### The defect formation energy and outward shift of the neighbours of point defects in crystals that contain antimony

Listed below are the defect formation energy and outward shift of the neighbours of 12 point defects in crystals that contain antimony, each of them calculated at the PBE level with the unnamed plane-wave code.

| crystal | crystal structure | defect | defect formation energy (eV) | mean outward shift of neighbours (Å) |
|---|---|---|---|---|
| GaIn2SbAs2 | P3m1 | In-on-As antisite (site 3 of 4), cell of 48 atoms | 1.4 | 0.097 |
| Mg6BiSbAs2 | Fmm2 | As vacancy, cell of 29 atoms | 3.1 | 0.078 |
| La4BiSb3 | Pm-3m | La vacancy (next to 6 Sb), cell of 31 atoms | 5.4 | 0.050 |
| Y4Bi3Sb | Pm-3m | Bi-on-Sb antisite, cell of 32 atoms | 0.5 | 0.033 |
| GaAlSb2 | R3m | Al-on-Ga antisite, cell of 28 atoms | 0.0 | 0.002 |
| Ga3InSb2As2 | P3m1 | As vacancy (next to 4 Ga), +1.6% biaxial strain in the (0001) plane, cell of 31 atoms | 2.3 | -0.026 |
| GaInSbAs | P3m1 | In-on-Sb antisite (next to 3 Ga and 1 In), cell of 36 atoms | 1.3 | -0.038 |
| Sb2Te3 | – | Te vacancy (6-fold site), sheet, cell of 44 atoms | 1.3 | -0.078 |
| AlGa2In5Sb8 | Amm2 | Ga-on-Sb antisite (next to 2 Ga and 2 In), cell of 32 atoms | 1.2 | -0.169 |
| LaFe4Sb12 | Im-3 | Fe-on-Sb antisite, cell of 34 atoms | 2.4 | -0.226 |
| Ga3In2Sb5 | C2 | In vacancy, cell of 29 atoms | 2.3 | -0.349 |
| InSb | wurtzite | In vacancy, cell of 35 atoms | 2.1 | -0.350 |

Within this set, the La vacancy in La4BiSb3 has the highest defect formation energy, at 5.4 eV, whereas the Al-on-Ga antisite in GaAlSb2 has the lowest defect formation energy, at 0.0 eV. The outward shift of the neighbours offers little guidance as to the defect formation energy here, since the two show no clear connection across the table. Taken as a group, the 3 crystals that contain bismuth show a mean defect formation energy of 3.0 eV, compared with 1.6 eV for the others.

Each defect is neutral, and its energy is calculated for atoms exchanged with the pure elements.